Computed band gaps across crystals of space group P-4m2 that contain sulfur

This table collects calculated band gaps for 8 crystals of space group P-4m2 that contain sulfur, obtained with r2SCAN in GPAW 26.7.0. The crystal structures were relaxed beforehand with a different method, PBE. Mean atomic masses are taken from the formulas, while all other values are calculated.

| crystal | band gap (eV) | mean atomic mass (u) |
|---|---|---|
| ZnCuS2 | 0.0 | 48.26 |
| Li2CuS2 | 0.0 | 28.31 |
| Hg2SeS | 0.0 | 128.05 |
| Cd2SeS | 1.1 | 83.96 |
| Zn2TeS | 1.4 | 72.60 |
| NaLi2AgS2 | 2.0 | 34.81 |
| Zn2SeS | 2.0 | 60.45 |
| MgZnS2 | 3.1 | 38.45 |

The series Zn2SeS 2.0 eV, Cd2SeS 1.1 eV, Hg2SeS 0.0 eV changes only one element, down its group, and the band gap decreases each time. The data give no sign of a clear connection between band gap and mean atomic mass.